Table of elastic constant C12, mean nearest-neighbour distance and transverse speed of sound for crystals that contain indium

Listed here are 15 crystals that contain indium with their elastic constant C12, mean nearest-neighbour distance and transverse speed of sound. I obtained every value from PET-OMat-S calculations run in UPET.

| crystal | C12 (GPa) | mean nearest-neighbour distance (Å) | transverse speed of sound (km/s) |
|---|---|---|---|
| Al4InN5 (R-3m) | 141.4 | 2.079 | 5.4 |
| Y3Sc2InN6 (P3m1) | 95.5 | 2.362 | 4.3 |
| ScIn2N3 (P-3m1) | 107.6 | 2.309 | 3.7 |
| Al2InAs3 (P3m1) | 36.9 | 2.507 | 2.8 |
| Mg2InCuS4 (I-42m) | 51.4 | 2.393 | 2.6 |
| In7As5P2 (R3m) | 32.0 | 2.636 | 2.3 |
| ZnInAsSe (R3m) | 33.3 | 2.532 | 2.2 |
| LiIn2AgS4 (I-4) | 35.3 | 2.487 | 2.0 |
| LiIn (CsCl type) | 23.4 | 2.950 | 1.9 |
| In2Ni2Pd (P3m1) | 103.7 | 2.561 | 1.9 |
| ZrInCuBi (P4/nmm) | 66.5 | 2.907 | 1.7 |
| InCu2Au (P4/mmm) | 86.8 | 2.774 | 1.6 |
| ScIn3Pt2 (R3m) | 72.5 | 2.759 | 1.6 |
| LiInTe2 (I-42d) | 17.7 | 2.797 | 1.4 |
| In2AuSb3 (P-3m1) | 32.9 | 2.942 | 1.2 |

On the whole, the mean nearest-neighbour distance falls as the transverse speed of sound rises, though not for every pair. The tendency does not hold for LiIn and InCu2Au. Although LiIn has the higher transverse speed of sound, 1.9 km/s compared with 1.6 km/s, its mean nearest-neighbour distance of 2.950 Å is larger than the 2.774 Å of InCu2Au. I find the largest value of mean nearest-neighbour distance for LiIn, 2.950 Å, and the smallest for Al4InN5, 2.079 Å.